**Table of crystals of space group R-3m with their c-axis product of resistivity and mean free path, lattice parameter c and Drude plasma energy**

The following table collects calculated c-axis product of resistivity and mean free path, lattice parameter c and Drude plasma energy for 6 crystals of space group R-3m. We obtain them with LDA in VASP.

\begin{tabular}{lrrr}
\hline
crystal & c-axis product of resistivity and mean free path (×10⁻¹⁶ Ω m²) & c (Å) & Drude plasma energy (eV) \\
\hline
HfTiC2 & 23.122 & 15.2972 & 3.5 \\
IrRu & 4.285 & 13.1036 & 10.1 \\
CuPt & 14.593 & 12.6294 & 7.2 \\
NiIr & 3.854 & 12.2620 & 7.7 \\
NiCu & 10.842 & 12.0804 & 5.6 \\
AlCu & 9.917 & 12.0648 & 8.5 \\
\hline
\end{tabular}

Of all entries, IrRu has the highest Drude plasma energy, at 10.1 eV, and HfTiC2 the lowest Drude plasma energy, at 3.5 eV. As a rule, the c-axis product of resistivity and mean free path is smaller where the Drude plasma energy is higher. The tendency does not hold for IrRu and NiIr. Although IrRu has a higher Drude plasma energy (10.1 eV against 7.7 eV), its c-axis product of resistivity and mean free path is larger than that of NiIr (4.285 ×10⁻¹⁶ Ω m² against 3.854 ×10⁻¹⁶ Ω m²).